Table of density of states near the Fermi level, mean nearest-neighbour distance and maximum atomic spin moment for films with (10-10) faces

The 10 films with (10-10) faces in this table are compared by density of states near the Fermi level, mean nearest-neighbour distance and maximum atomic spin moment. The calculations used PBEsol and were run in VASP.

| crystal | crystal structure | film | DOS within 0.2 eV of the Fermi level (states/eV per atom) | mean nearest-neighbour distance (Å) | max. spin moment of an atom (μB) |
|---|---|---|---|---|---|
| MnCrTe2(10-10) | P-3m1 | 14.2 Å | 0.57 | 2.747 | 3.8 |
| Mn3FeTe4(10-10) | P-3m1 | 3.5 Å | 0.80 | 2.637 | 3.7 |
| MnBi(10-10) | NiAs type | 7.3 Å | 0.52 | 2.742 | 3.5 |
| FeNi(10-10) | R-3m | 5.7 Å | 1.14 | 2.412 | 2.9 |
| CoNi(10-10) | R-3m | 4.9 Å | 1.40 | 2.375 | 1.9 |
| CoCu(10-10) | P-3m1 | 8.6 Å | 0.69 | 2.415 | 1.7 |
| Nb4V2C3(10-10) | – | 8 Å, V at the surface | 0.83 | 2.095 | 1.0 |
| NiPd(10-10) | R-3m | 3.8 Å | 1.77 | 2.452 | 0.9 |
| Ni(10-10) | hcp | 6.4 Å | 1.96 | 2.387 | 0.7 |
| CoCuSn2(10-10) | P-3m1 | 3.4 Å | 1.17 | 2.504 | 0.7 |

Averaged over the 3 crystals that contain manganese, the maximum atomic spin moment is 3.7 μB, compared with 1.4 μB for the rest. Sorted by maximum atomic spin moment, the crystals fall roughly into the reverse order by density of states near the Fermi level. A larger maximum atomic spin moment usually comes with a lower density of states near the Fermi level. FeNi(10-10) and CoCu(10-10) run against this tendency. Although the maximum atomic spin moment of FeNi(10-10) is larger, 2.9 μB as against 1.7 μB, its density of states near the Fermi level (1.14 states/eV per atom) is higher than that of CoCu(10-10) (0.69 states/eV per atom).